The minimum direct gap and mean nearest-neighbour distance of crystals of three elements

Below you will find 10 crystals of three elements, each with its minimum direct gap and mean nearest-neighbour distance. These numbers were calculated, not measured: the method is r2SCAN+D3(BJ), and the program is the unnamed code.

\begin{tabular}{lrr}
\hline
crystal & minimum direct gap (eV) & mean nearest-neighbour distance (Å) \\
\hline
TiWO5 (I4mm) & 1.094 & 1.84 \\
Cd6Se5S (R3) & 1.206 & 2.60 \\
AsTeI (P3m1) & 1.266 & 2.88 \\
SnSeS (P2/m) & 1.323 & 2.62 \\
Ga3AlAs4 (P-4m2) & 1.390 & 2.44 \\
Sr5TeSe4 (I4/m) & 2.811 & 3.10 \\
H8Se3C16 (P2\_12\_12\_1) & 2.910 & 1.26 \\
CaTiO3 (R3c) & 3.269 & 1.97 \\
KNbO3 (R3m) & 3.560 & 2.07 \\
La2Hf2O7 (Fd-3m) & 4.864 & 2.15 \\
\hline
\end{tabular}

The mean nearest-neighbour distance does not follow the minimum direct gap in any clear way for these crystals. The 4 crystals that contain oxygen have a mean minimum direct gap of 3.197 eV. For the others, the mean is 1.818 eV. The minimum direct gap runs from 1.094 eV for TiWO5 up to 4.864 eV for La2Hf2O7.